### Calculated volume per atom and shear modulus of crystals that contain aluminium

The following table contains the calculated volume per atom and shear modulus for 10 crystals that contain aluminium. All values were obtained with PET-OMat-S+D3(BJ) in UPET.

| crystal | structure | volume per atom (Å³) | shear modulus (GPa) |
|---|---|---|---|
| LiAlI4 | I4_1md | 36.29 | 5 |
| Mg2ZnAl3Sb3Te3 | Cm | 30.19 | 21 |
| AlGa5Sb6 | Cm | 28.85 | 30 |
| Al2In2SbAsP2 | Pm | 25.52 | 30 |
| AlGa2As3 | Cm | 22.89 | 40 |
| AlGa2BAs4 | Pm | 20.37 | 47 |
| AlCl3 | R-3c | 20.02 | 36 |
| ScAlN2 | C2 | 9.82 | 162 |
| Al6MoO12 | R-3 | 9.12 | 113 |
| AlN | NiAs type | 8.38 | 190 |

The highest shear modulus in the set belonged to AlN, at 190 GPa, while LiAlI4 had the lowest shear modulus, at 5 GPa. The shear modulus tended to be lower where the volume per atom was larger, with some exceptions. The trend was broken by AlGa2As3 and AlCl3: although the volume per atom was larger for AlGa2As3 (22.89 Å³) than for AlCl3 (20.02 Å³), the shear modulus of AlGa2As3 was higher, at 40 GPa against 36 GPa. Averaged over the 3 crystals that contain antimony, the shear modulus was 27 GPa, whereas the average over the rest was 85 GPa.